This screening covered 12 films that contain zirconium. Their electron affinity, surface energy and ionisation energy were computed with PBEsol in Quantum ESPRESSO 7.5 and are collected in the table.

```
crystal            crystal structure    film  electron affinity (eV)  surface energy (J/m²)  ionisation energy (eV)
ZrGeO4(100)                     Cmmm  13.1 Å                     6.6                  0.883                   7.760
ZrO2(001)                       Pnma   6.5 Å                     3.1                  1.094                   6.676
ZrTiO4(001)                     P2/c   7.6 Å                     3.7                  1.095                   6.182
BaSrZrTiO6(100)                  I-4   8.6 Å                     3.2                  1.135                   5.982
ZrGeTe4(110)                  Cmc2_1   7.7 Å                     4.2                  0.624                   4.789
ZrHfO4(001)                     P2_1  10.4 Å                     1.6                  2.235                   4.579
Zr2N2O(001)                     Pnma   4.2 Å                     3.3                  2.289                   4.328
CaZrNi2Sb2(11-20)                R3m   6.5 Å                     3.9                  1.414                   3.945
SrZrBi2(11-20)                  R-3m   8.6 Å                     3.7                  0.740                   3.708
ZrSiC2(11-20)                    R3m   6.6 Å                     2.9                  1.521                   3.665
ZrNF(001)                     P2_1/c   7.9 Å                     1.5                  2.084                   2.994
Sr2ZrHfN4(010)                  C2/m   6.7 Å                     1.8                  1.492                   2.759
```

The surface energy ranges from 0.624 J/m² for ZrGeTe4(110) to 2.289 J/m² for Zr2N2O(001). Crystals with a larger electron affinity tend to have a lower surface energy, though not without exceptions. Compare Zr2N2O(001) and Sr2ZrHfN4(010). The electron affinity of Zr2N2O(001) (3.3 eV) is larger than that of Sr2ZrHfN4(010) (1.8 eV), but the surface energy of Zr2N2O(001) (2.289 J/m²) is higher than that of Sr2ZrHfN4(010) (1.492 J/m²). The same kind of exception appears for CaZrNi2Sb2(11-20) and ZrO2(001). With 3.9 eV, CaZrNi2Sb2(11-20) has a larger electron affinity than ZrO2(001), which has 3.1 eV. Even so, the surface energy of CaZrNi2Sb2(11-20) (1.414 J/m²) is higher than that of ZrO2(001) (1.094 J/m²).